Listed below are the transverse speed of sound and elastic constant C44 of 10 crystals of two elements. All values were calculated with SevenNet-l3i5 in SevenNet 0.13.0.

| crystal | transverse speed of sound (km/s) | C44 (GPa) |
|---|---|---|
| MnAu3 (Cu3Au type) | 1.18 | 24.89 |
| CuBr (wurtzite) | 1.37 | 8.58 |
| InSb (zinc blende) | 1.49 | 14.57 |
| FeGe2 (P4/mmm) | 1.74 | 30.99 |
| CdO (zinc blende) | 1.78 | 33.51 |
| PtW3 (Cu3Au type) | 1.83 | 114.04 |
| Cu3Ru2 (R-3m) | 2.21 | 35.47 |
| NbV3 (P4/mmm) | 2.43 | 33.12 |
| LaN (rock salt) | 2.60 | 66.43 |
| CuRu3 (R-3m) | 2.68 | 76.60 |

Among these crystals, CuRu3 has the highest transverse speed of sound, at 2.68 km/s, and MnAu3 the lowest transverse speed of sound, at 1.18 km/s. The crystals with a higher transverse speed of sound mostly also have a higher elastic constant C44. NbV3 runs against this tendency: its transverse speed of sound is higher than that of PtW3 (2.43 km/s vs. 1.83 km/s), but its elastic constant C44 is lower (33.12 GPa vs. 114.04 GPa).